### Crystals that contain tin: effective electron mass, minimum direct gap and mean nearest-neighbour distance

Calculated effective electron mass, minimum direct gap and mean nearest-neighbour distance for 10 crystals that contain tin. Method: LDA. Code: unnamed code.

```
crystal                    electron mass (mₑ)  minimum direct gap (eV)  mean nearest-neighbour distance (Å)
HfSnPb2O6 (C2/m)                        0.313                      2.4                                2.152
SrSc2SnO6 (R32)                         0.403                      1.4                                2.015
SiSn3C4 (P-43m)                         0.472                      1.8                                2.003
SnPbO3 (cubic perovskite)               0.258                      2.8                                2.184
SrCaZr4Sn2O12 (I4/mmm)                  0.460                      3.1                                2.169
Zr2SnPbO6 (Pmm2)                        0.351                      1.7                                2.101
Ti3SnC4 (P-43m)                         0.883                      1.3                                2.036
MgSnO2 (P4mm)                           0.496                      2.0                                2.023
HfSi2GeSn2N8 (Pm)                       0.324                      1.7                                1.828
HfCd2SnO6 (C2/m)                        0.265                      2.0                                2.063
```

Trend: larger mean nearest-neighbour distance, larger minimum direct gap. It holds for most rows, not all. Zr2SnPbO6 and MgSnO2 go against this. Mean nearest-neighbour distance: 2.101 Å for Zr2SnPbO6, 2.023 Å for MgSnO2. Minimum direct gap: 1.7 eV for Zr2SnPbO6, 2.0 eV for MgSnO2. So Zr2SnPbO6 has the larger mean nearest-neighbour distance but the smaller minimum direct gap.

Same for Ti3SnC4 and SiSn3C4. Ti3SnC4 has the larger mean nearest-neighbour distance, 2.036 Å against 2.003 Å. Its minimum direct gap of 1.3 eV is still smaller than the 1.8 eV of SiSn3C4. Largest value of mean nearest-neighbour distance is for SnPbO3 (2.184 Å). Smallest is for HfSi2GeSn2N8 (1.828 Å).